# A table of longitudinal speed of sound and transverse speed of sound for crystals that contain cadmium

This table lists the longitudinal speed of sound and transverse speed of sound of 9 crystals that contain cadmium. All values were calculated with PBEsol in the unnamed code.

| crystal | structure | longitudinal speed of sound (km/s) | transverse speed of sound (km/s) |
|---|---|---|---|
| Zn5CdO6 | P3m1 | 5.488 | 2.38 |
| Mg3Zn2CdSe6 | P31m | 4.199 | 2.01 |
| Zn2Cd2TeS3 | R3m | 4.058 | 1.90 |
| CdSn5Se6 | C2/m | 3.746 | 1.98 |
| CaCd | CsCl type | 3.665 | 2.09 |
| CdAg2GeSe4 | I-42m | 3.629 | 1.60 |
| CdPb5S6 | C2/m | 3.617 | 1.94 |
| ZnCd2Te3 | Cmc2_1 | 3.358 | 1.68 |
| CdAg2SnTe3S | Cc | 3.276 | 1.52 |

In this set, Zn5CdO6 has the highest longitudinal speed of sound: 5.488 km/s. CdAg2SnTe3S lies at the other end, with 3.276 km/s. The longitudinal speed of sound and the transverse speed of sound tend to rise together in this table. A crystal with a higher longitudinal speed of sound will most often have a higher transverse speed of sound. A few may break the pattern. The trend does not hold for every pair. Compare Zn2Cd2TeS3 with CaCd. The longitudinal speed of sound of Zn2Cd2TeS3 is 4.058 km/s, that of CaCd is 3.665 km/s. But the transverse speed of sound of Zn2Cd2TeS3 is lower, at 1.90 km/s against 2.09 km/s. Compare CaCd and CdAg2GeSe4. Their longitudinal speed of sound is nearly the same: 3.665 km/s and 3.629 km/s. Their transverse speed of sound is clearly not: 2.09 km/s and 1.60 km/s. Split the table in two. The 4 crystals that contain zinc have a mean longitudinal speed of sound of 4.276 km/s. The others have a mean of 3.587 km/s.